### Values of density and volume per atom for a set of crystals of space group P3m1 that contain germanium

Here are 15 crystals of space group P3m1 that contain germanium with their density and volume per atom, calculated with SevenNet-l3i5 using SevenNet. Unlike the other columns, the mean atomic mass is simply worked out from the formula. Whether all of these crystals can be made is not something these calculations tell us. Some are known only on paper.

\begin{tabular}{lrrr}
\hline
crystal & density (g/cm³) & mean atomic mass (u) & volume per atom (Å³) \\
\hline
SiGe3O8 & 2.6 & 31 & 20.2 \\
GeSiC2 & 4.6 & 31 & 11.4 \\
Si11Ge & 2.6 & 32 & 20.7 \\
Si2Ge3C3 & 4.6 & 39 & 14.1 \\
Si3Ge & 3.1 & 39 & 21.2 \\
Si3Ge2C & 3.8 & 40 & 17.6 \\
Si7Ge4SnC4 & 4.2 & 41 & 16.2 \\
CaGaGeH & 4.2 & 46 & 18.0 \\
NbSi2Ge2C & 5.2 & 51 & 16.3 \\
Si5Ge7 & 4.0 & 54 & 22.3 \\
Si5GeSn2 & 3.8 & 56 & 24.5 \\
SiGe2 & 4.3 & 58 & 22.5 \\
Si5Ge6Sn & 4.1 & 58 & 23.2 \\
Si2GeSn & 4.2 & 62 & 24.7 \\
SiGe5Sn2 & 5.0 & 79 & 26.0 \\
\hline
\end{tabular}

There is a tendency for a larger volume per atom to come with a higher mean atomic mass. Si3Ge and NbSi2Ge2C go the other way. The volume per atom is 21.2 Å³ for Si3Ge and 16.3 Å³ for NbSi2Ge2C, so larger for Si3Ge, but the mean atomic mass of Si3Ge is lower, 39 u against 51 u. The 5 crystals that contain carbon have a mean volume per atom of 15.1 Å³, and the others one of 22.3 Å³.